**Band gaps for a set of crystals that contain aluminium**

This table records the band gaps calculated for 13 crystals that contain aluminium. SIESTA was used with LDA throughout. Before these calculations, all structures had been relaxed with r2SCAN. Unlike the other columns, the mean atomic mass followed directly from the chemical formula.

<table>
<tr><th>crystal</th><th>band gap (eV)</th><th>mean atomic mass (u)</th></tr>
<tr><td>Al5SbAs4 (Imm2)</td><td>0.90</td><td>56</td></tr>
<tr><td>GaAl3As4 (R3m)</td><td>1.19</td><td>56</td></tr>
<tr><td>AlAu (P2_1/m)</td><td>0.00</td><td>112</td></tr>
<tr><td>YAlInN3 (Imm2)</td><td>1.29</td><td>45</td></tr>
<tr><td>Ti2Al2Cu2PdPt (P-4m2)</td><td>0.00</td><td>72</td></tr>
<tr><td>Al4AsP3 (Amm2)</td><td>1.23</td><td>34</td></tr>
<tr><td>AlCuS2 (Pmn2_1)</td><td>0.33</td><td>39</td></tr>
<tr><td>BaAlGeF (P4/nmm)</td><td>0.00</td><td>64</td></tr>
<tr><td>Al2Ga3Sb5 (R3m)</td><td>0.18</td><td>87</td></tr>
<tr><td>Sc2AlGaN4 (Cm)</td><td>0.86</td><td>30</td></tr>
<tr><td>Al2B3P2N3 (Cm)</td><td>0.77</td><td>19</td></tr>
<tr><td>NbAlCo2 (P4/mmm)</td><td>0.00</td><td>59</td></tr>
<tr><td>AlCoAg (half-Heusler)</td><td>0.00</td><td>65</td></tr>
</table>

A mean band gap of 1.11 eV was found for the 3 crystals that contain arsenic, compared with 0.34 eV for the remaining ones. Crystals with a larger band gap mostly had a lower mean atomic mass. One counterexample was YAlInN3, whose band gap of 1.29 eV was larger than that of Al2B3P2N3, at 0.77 eV. Its mean atomic mass, 45 u, was nevertheless higher than the 19 u found for Al2B3P2N3.